Crystals that contain indium: volume per atom and density

For 9 crystals that contain indium, the table gives the volume per atom and density. The calculations used PBEsol as implemented in Quantum ESPRESSO 7.5. Mean atomic masses are taken from the formulas, not from the calculations.

| crystal | volume per atom (Å³) | density (g/cm³) | mean atomic mass (u) |
|---|---|---|---|
| InCdCuO3 (P3m1) | 12.068 | 7.77 | 56.5 |
| Li3InO2 (Cmme) | 13.737 | 3.38 | 27.9 |
| GaIn3N4 (Pc) | 14.297 | 6.83 | 58.8 |
| Al5InP4N2 (Pm) | 17.448 | 3.19 | 33.5 |
| InAg3O2 (Cmme) | 17.931 | 7.26 | 78.4 |
| Ga3InAs4 (I-42m) | 23.988 | 5.40 | 78.0 |
| In4Au (Ccce) | 24.116 | 9.04 | 131.2 |
| AlGaIn2As3P (Pmm2) | 24.638 | 4.90 | 72.8 |
| AlIn4Sb3P2 (Imm2) | 29.410 | 5.16 | 91.3 |

There is a tendency for the volume per atom to increase with the mean atomic mass. InAg3O2 and AlGaIn2As3P go against this tendency. The mean atomic mass of InAg3O2 is higher (78.4 u against 72.8 u), yet its volume per atom is smaller (17.931 Å³ against 24.638 Å³). Averaged over the 3 crystals that contain oxygen, the volume per atom is 14.579 Å³. The other crystals average 22.316 Å³. The largest volume per atom in the table is that of AlIn4Sb3P2, 29.410 Å³. The smallest is that of InCdCuO3, 12.068 Å³.